Values of maximum zone-centre phonon frequency without LO shift, mean nearest-neighbour distance and effective electron mass were calculated for 13 crystals that contain zinc using PBEsol+D3 in SIESTA and are tabulated here.

| crystal | structure | max. phonon at Γ, no LO shift (cm⁻¹) | mean nearest-neighbour distance (Å) | electron mass (mₑ) |
|---|---|---|---|---|
| ZnGeBr6 | R3 | 242.22 | 2.5324 | 0.45 |
| MgZnCl4 | C2/m | 343.42 | 2.4650 | 0.41 |
| Mg2Zn3O5 | R3m | 650.65 | 1.9659 | 0.23 |
| Zn4TeS3 | P3m1 | 366.31 | 2.3310 | 0.15 |
| MgZnSe2 | P3m1 | 308.36 | 2.4783 | 0.13 |
| MgZnSe2 | R3m | 314.10 | 2.4732 | 0.13 |
| ZnCd3SeS3 | R3m | 321.70 | 2.3929 | 0.12 |
| Zn2TeSe | P3m1 | 234.69 | 2.4930 | 0.10 |
| Zn3Te2Se | P3m1 | 240.28 | 2.5333 | 0.09 |
| ZnCdSe2 | P3m1 | 231.60 | 2.5027 | 0.08 |
| ZnCdSi2As4 | I-4 | 404.40 | 2.4037 | 0.08 |
| LiZnAs | half-Heusler | 353.83 | 2.5220 | 0.06 |
| Zn2HgTe2Se | I-4m2 | 212.87 | 2.5918 | 0.04 |

The maximum zone-centre phonon frequency without LO shift mostly decreases as the mean nearest-neighbour distance increases, with some exceptions. Compare LiZnAs and MgZnSe2 (P3m1): the mean nearest-neighbour distance is 2.5220 Å for LiZnAs and 2.4783 Å for MgZnSe2 (P3m1), so LiZnAs has the larger mean nearest-neighbour distance. Its maximum zone-centre phonon frequency without LO shift is nevertheless higher, at 353.83 cm⁻¹ against 308.36 cm⁻¹.